For 7 films with (110) faces that contain carbon, the work function, mean nearest-neighbour distance and density of states near the Fermi level were calculated with PBE using VASP 6.6.1 and are given below.

| crystal | crystal structure | film | work function (eV) | mean nearest-neighbour distance (Å) | DOS within 0.2 eV of the Fermi level (states/eV per atom) |
|---|---|---|---|---|---|
| NbC(110) | zinc blende | 13.7 Å | 3.92 | 2.060 | 0.465 |
| TaC(110) | rock salt | 6.3 Å | 4.17 | 2.129 | 0.408 |
| TiVBC(110) | – | 8 Å, Ti at the surface | 4.58 | 2.094 | 0.333 |
| ZrHf2C3(110) | – | 10 Å, Zr at the surface | 3.31 | 2.234 | 0.327 |
| TiTaC2(110) | P4/mmm | 11.0 Å | 3.65 | 2.132 | 0.314 |
| ZrInCN(110) | P4/mmm | 7.0 Å | 3.66 | 2.246 | 0.294 |
| CaAl2C2(110) | P2/m | 10.0 Å | 3.31 | 2.034 | 0.217 |

No clear link between the mean nearest-neighbour distance and the density of states near the Fermi level is apparent in these data.